## Table of effective hole mass, effective electron mass and minimum direct gap for crystals that contain nitrogen

The table lists the effective hole mass, effective electron mass and minimum direct gap of 10 crystals that contain nitrogen, all calculated with PBE+D3 in CP2K. Geometries were taken from a prior relaxation with PBE.

```
crystal	structure	hole mass (mₑ)	electron mass (mₑ)	minimum direct gap (eV)
Si3Ge3N8	Imm2	0.8	0.37	2.054
AlGa3In2N6	P3m1	0.4	0.10	0.498
Al4GaBN6	Cm	0.8	0.35	3.454
Si3GeSn2N8	Pm	1.5	0.32	1.984
Al2GaIn3N6	Cm	0.3	0.13	0.843
Al2B3PN4	Imm2	0.4	0.52	1.079
Ge2N2O	Cmc2_1	1.6	0.32	2.772
AlGa4In3N8	Pm	0.2	0.09	0.639
Ge2SiN4	R3m	0.7	0.37	1.873
Zn2GeSnN4	Pc	0.3	0.11	0.828
```

The minimum direct gap and the effective hole mass broadly go together: crystals whose minimum direct gap is larger mostly have a larger effective hole mass. A departure from this is found for Al2GaIn3N6 and AlGa3In2N6. Although the minimum direct gap of Al2GaIn3N6 is larger (0.843 eV versus 0.498 eV), its effective hole mass is smaller (0.3 mₑ versus 0.4 mₑ).

Calculations such as these leave open whether all of the crystals can be produced. Some exist only on paper.